The table lists 11 crystals that contain tungsten. For each, it gives the Young's modulus and longitudinal speed of sound. The values were calculated with MACE-MPA-0 in MACE.

```
crystal,Young's modulus (GPa),longitudinal speed of sound (km/s)
AgW2 (Fmmm),113.09,3.6
Ta2ReW3 (Cmm2),306.17,5.1
Ba2CaWO6 (Fm-3m),152.62,5.4
TaVRuW (F-43m),256.97,5.5
MnCo4W3P4 (Pm),275.94,5.6
NbW2Mo3 (C2/m),316.69,6.1
WSnO5 (Pmn2_1),158.74,6.1
Ta3W2N5 (Amm2),397.96,6.3
W2Si3Ge (P4mm),437.70,7.0
TiTaWC3 (Imm2),488.15,7.1
ReWO6 (P4/mmm),293.09,7.3
```

Longitudinal speed of sound and Young's modulus tended to rise together. A higher longitudinal speed of sound usually came with a higher Young's modulus. An exception appeared with WSnO5. Its longitudinal speed of sound of 6.1 km/s exceeded the 5.1 km/s of Ta2ReW3. Its Young's modulus of 158.74 GPa was nonetheless lower than that of Ta2ReW3, which was 306.17 GPa. ReWO6 was another exception. Its longitudinal speed of sound was higher than that of Ta3W2N5 (7.3 km/s against 6.3 km/s). Yet its Young's modulus was lower than that of Ta3W2N5 (293.09 GPa against 397.96 GPa). Among the crystals that contain oxygen, 3 in all, the Young's modulus averaged 201.48 GPa. The remaining crystals averaged 324.08 GPa. The Young's modulus was highest for TiTaWC3 (488.15 GPa) and lowest for AgW2 (113.09 GPa).